Density of states near the Fermi level and lattice parameter a of crystals of space group P-62m that contain silicon: calculated values

For 18 crystals of space group P-62m that contain silicon, the density of states near the Fermi level and lattice parameter a were computed with PBEsol in VASP, and the results appear in the table.

\begin{tabular}{lrr}
\hline
crystal & DOS within 0.2 eV of the Fermi level (states/eV per atom) & a (Å) \\
\hline
TiPt6Si2 & 0.3 & 6.8378 \\
HfRhSi & 0.6 & 6.4194 \\
Zr2Si & 0.8 & 7.3209 \\
TiCoSi & 0.7 & 5.9556 \\
Ti2Si & 0.6 & 6.8252 \\
TiWSi & 0.9 & 6.8784 \\
HfReSi & 0.3 & 6.9081 \\
TiNiSi & 0.6 & 6.0382 \\
Cu2Si & 0.2 & 6.8775 \\
PdPt6Si2 & 0.7 & 6.6303 \\
Mo2Si & 0.6 & 6.8874 \\
NbReSi & 0.7 & 6.8194 \\
TiMoSi & 0.9 & 6.8699 \\
TiNbSi & 0.8 & 6.7598 \\
YAgSi & 0.2 & 6.9411 \\
ScPdSi & 0.6 & 6.5209 \\
YGaSi & 0.3 & 7.0263 \\
PdPtSi & 0.2 & 6.4149 \\
\hline
\end{tabular}

The largest lattice parameter a belonged to Zr2Si (7.3209 Å), the smallest to TiCoSi (5.9556 Å). The lattice parameters a did not follow the densities of states near the Fermi level in any evident way.